Static permittivity, effective hole mass and mean nearest-neighbour distance for crystals of space group Amm2

Here we look at 13 crystals of space group Amm2. Their static permittivity, effective hole mass and mean nearest-neighbour distance were calculated with PBE, using VASP, and are collected in the table. Calculations of this kind do not tell us whether all of these crystals can be made. Some of them exist only on paper.

| crystal | static relative permittivity | hole mass (mₑ) | mean nearest-neighbour distance (Å) |
|---|---|---|---|
| Mg2ZnCdO4 | 8 | 2.46 | 2.0060 |
| ZnBe3O4 | 9 | 1.34 | 1.6692 |
| SiPN3 | 9 | 0.74 | 1.6709 |
| MgCd3S4 | 9 | 0.42 | 2.5174 |
| Li2TaNbO6 | 10 | 3.32 | 1.9117 |
| Al4AsP3 | 11 | 0.30 | 2.3950 |
| Al4As3P | 11 | 0.25 | 2.4361 |
| Al2Ga2AsP3 | 12 | 0.24 | 2.3939 |
| Sr2Bi2BrClO4 | 19 | 2.86 | 2.5102 |
| NbInPb2O6 | 31 | 0.78 | 2.0492 |
| TiSnPb2O6 | 33 | 0.63 | 2.0511 |
| Sr2HfTiO6 | 62 | 1.37 | 2.0871 |
| PbTiO3 | 117 | 0.50 | 1.9862 |

The highest static permittivity in the table is that of PbTiO3, at 117. At the other end stands Mg2ZnCdO4, with 8. For this set, the mean nearest-neighbour distance and the static permittivity appear to be unrelated. With mean nearest-neighbour distances of 2.0060 Å and 1.9862 Å, Mg2ZnCdO4 and PbTiO3 are close in mean nearest-neighbour distance, but their static permittivities (8 and 117) are not.